Table of band gap, electron affinity and mean nearest-neighbour distance for films with (11-20) faces that contain tellurium

Calculations with r2SCAN in the unnamed code were carried out for 14 films with (11-20) faces that contain tellurium, and the resulting band gap, electron affinity and mean nearest-neighbour distance are collected in the table.

| crystal | crystal structure | film | band gap (eV) | electron affinity (eV) | mean nearest-neighbour distance (Å) |
|---|---|---|---|---|---|
| Sc6TeO12(11-20) | R-3 | 9.2 Å | 3.8 | 1.670 | 1.9636 |
| Mg2Zn3TeSe4(11-20) | R3m | 4.1 Å | 3.0 | 3.080 | 2.4351 |
| ZnCdTe2(11-20) | P3m1 | 6.6 Å | 2.3 | 3.390 | 2.6511 |
| Zn4CdTeSe4(11-20) | R3m | 6.1 Å | 2.2 | 3.595 | 2.4532 |
| CdHgTeSe(11-20) | P3m1 | 4.6 Å | 2.1 | 3.669 | 2.6234 |
| MgZn4Te5(11-20) | R3m | 6.5 Å | 2.1 | 3.490 | 2.6148 |
| CdTe(11-20) | wurtzite | 11.7 Å | 1.9 | 3.698 | 2.7959 |
| MgZnHgTe3(11-20) | P3m1 | 6.7 Å | 1.9 | 3.600 | 2.6855 |
| Cd2Hg2Te3Se(11-20) | R3m | 4.6 Å | 1.8 | 3.661 | 2.7000 |
| ZnHgTeSe(11-20) | P3m1 | 8.5 Å | 1.5 | 3.960 | 2.5405 |
| HgCdTe2(11-20) | P3m1 | 9.2 Å | 1.5 | 3.975 | 2.7835 |
| GaHgSbTe(11-20) | R3m | 4.4 Å | 1.4 | 3.843 | 2.6402 |
| Pb5Te3Se2(11-20) | R-3m | 8.9 Å | 1.3 | 3.641 | 2.9615 |
| PbTe(11-20) | NiAs type | 13.5 Å | 0.8 | 3.785 | 3.1066 |

Electron affinity and band gap run roughly against each other: the crystals with a larger electron affinity mostly have a smaller band gap. A counterexample is given by CdTe(11-20) and Pb5Te3Se2(11-20). Although CdTe(11-20) has the larger electron affinity (3.698 eV against 3.641 eV), a larger band gap is obtained for it (1.9 eV against 1.3 eV).

This is also observed for HgCdTe2(11-20) and PbTe(11-20). Here, HgCdTe2(11-20) is found to have the larger electron affinity of the two (3.975 eV, against 3.785 eV for PbTe(11-20)), but a band gap of 1.5 eV, which is larger than the 0.8 eV of PbTe(11-20). The largest band gap in the table is found for Sc6TeO12(11-20) (3.8 eV), and the smallest band gap for PbTe(11-20) (0.8 eV).